Calculations with r2SCAN+rVV10, run in VASP 6.6.1, supplied the band gap and density of the 12 crystals that contain strontium collected in the table below. Unlike the other columns, the mean atomic mass needs no calculation of this kind, since it comes straight from the formula.

| crystal | structure | band gap (eV) | density (g/cm³) | mean atomic mass (u) |
|---|---|---|---|---|
| SrPd5 | P6/mmm | 0.000 | 9.33 | 103.29 |
| Sr2RuO4 | I4/mmm | 0.000 | 5.97 | 48.62 |
| SrCrO3 | cubic perovskite | 0.000 | 5.62 | 37.52 |
| SrRh2Ge2 | I4/mmm | 0.000 | 7.70 | 87.74 |
| Sr2NbFeO6 | P4/mmm | 0.000 | 5.55 | 42.00 |
| SrMnO3 | cubic perovskite | 0.821 | 5.81 | 38.11 |
| SrTe | rock salt | 2.067 | 4.80 | 107.61 |
| SrTiO3 | P4mm | 2.238 | 5.12 | 36.70 |
| SrTi2PbO6 | Fm-3m | 2.336 | 6.72 | 48.65 |
| SrLi2Ta2O7 | I4/mmm | 2.656 | 6.80 | 47.95 |
| BaSrZr2O6 | Imm2 | 4.027 | 5.84 | 50.34 |
| BaSrHf2O6 | P4/mmm | 4.245 | 8.02 | 67.79 |

With a density of 5.81 g/cm³ for SrMnO3 and 5.84 g/cm³ for BaSrZr2O6, the two crystals are nearly matched, but their band gap is not, at 0.821 eV and 4.027 eV. No consistent relation between the density and the band gap emerges from these values.